This table collects our PBE+D3 results for the density and minimum optical phonon frequency of 8 crystals that contain tellurium. We run all calculations in SIESTA 5.4.2.

\begin{tabular}{lrr}
\hline
crystal & density (g/cm³) & min. optical phonon at Γ (cm⁻¹) \\
\hline
Bi2Sb2Te3Se3 (C2/m) & 6.8 & 39.73 \\
Zn2TeSe (P3m1) & 5.3 & 38.32 \\
In4TeSeS2 (P3m1) & 5.0 & 19.23 \\
Zn4TeSe3 (P-43m) & 5.4 & 38.54 \\
Zn3Te2Se (Cmc2\_1) & 5.4 & 30.68 \\
MgZnHgTe3 (P3m1) & 5.7 & 21.34 \\
Sb2TeSeS (R3m) & 5.7 & 51.56 \\
Sb2TeSe2 (R-3m) & 5.9 & 56.05 \\
\hline
\end{tabular}

Crystals with a higher minimum optical phonon frequency mostly have a higher density as well. The tendency does not hold for Zn2TeSe and MgZnHgTe3. Although Zn2TeSe has the higher minimum optical phonon frequency of the two, 38.32 cm⁻¹ against 21.34 cm⁻¹, its density of 5.3 g/cm³ is lower than the 5.7 g/cm³ of MgZnHgTe3.